### The transverse speed of sound, shear modulus and Fermi velocity of crystals of space group Pmm2

None of the values in this table are measured. The transverse speed of sound, shear modulus and Fermi velocity of these 14 crystals of space group Pmm2 come from PBEsol calculations carried out in VASP. The mean atomic mass in the table is not a calculated result. It follows directly from the chemical formula.

```
crystal,transverse speed of sound (km/s),shear modulus (GPa),mean atomic mass (u),mean Fermi velocity (×10⁵ m/s)
Ni2SiGe,2.4,44.8,55,5.9
CoNi2Cu,3.1,91.3,60,2.4
TiWC2,3.7,137.4,64,2.7
VWN2,4.6,245.4,66,4.0
AlCuRu2,2.9,79.6,73,2.8
TaNbC2,3.4,126.6,74,3.6
ScZrTaV,2.2,39.0,92,3.2
Ni3Ir,2.7,95.6,92,1.8
NiCu2Pt,2.4,73.0,95,2.8
Cu3Ir,2.1,57.1,96,3.8
CuPtMo2,2.5,81.0,113,3.8
HgSnTeSe,1.4,16.5,131,6.9
Re3Mo,2.6,123.0,164,4.1
PtRuW2,3.0,167.0,166,4.3
```

You will see that transverse speed of sound and shear modulus tend to rise together: where the transverse speed of sound is higher, the shear modulus is mostly higher as well. A counterexample is CoNi2Cu, which has a higher transverse speed of sound than Re3Mo (3.1 km/s against 2.6 km/s) and still a shear modulus that is lower (91.3 GPa against 123.0 GPa).

Here is a further case. Compare TaNbC2, whose transverse speed of sound is 3.4 km/s, with PtRuW2, whose transverse speed of sound is 3.0 km/s. Although TaNbC2 has the higher transverse speed of sound, its shear modulus of 126.6 GPa is lower than the 167.0 GPa found for PtRuW2. If we sort the table by transverse speed of sound, VWN2 comes out on top with 4.6 km/s and HgSnTeSe at the bottom with 1.4 km/s. If we split the table, the 3 crystals that contain tungsten average 3.8 km/s in transverse speed of sound, and the rest average 2.5 km/s.